The following table gathers the gap between filled and empty levels and maximum atomic spin moment of 8 point defects in crystals that contain oxygen. All values come from calculations with r2SCAN, carried out in VASP. All crystal structures had first been relaxed with PBE, and the calculations were then carried out on those structures.

| crystal | crystal structure | defect | gap between filled and empty levels (eV) | max. spin moment of an atom (μB) |
|---|---|---|---|---|
| K3NaCr2O8 | P-3m1 | Cr vacancy, cell of 27 atoms | 2.089 | 1.42 |
| SnSiO4 | C222_1 | Si vacancy, cell of 23 atoms | 1.605 | 0.92 |
| BiSbO4 | C2/c | 16.7% Pb | 0.398 | 0.25 |
| ZrTiPb2O6 | Pmm2 | P-doped, cell of 30 atoms | 0.283 | 0.31 |
| Na2WO4 | spinel | V-doped, cell of 28 atoms | 0.157 | 0.24 |
| K2BiSbO6 | R3 | Ru-doped, cell of 40 atoms | 0.000 | 0.77 |
| MgO | rock salt | Fe-doped, cell of 54 atoms | 0.000 | 3.61 |
| HfTi3O8 | P2/m | 12.5% F | 0.000 | 0.47 |

In this table, the maximum atomic spin moment and the gap between filled and empty levels show no clear relation to each other.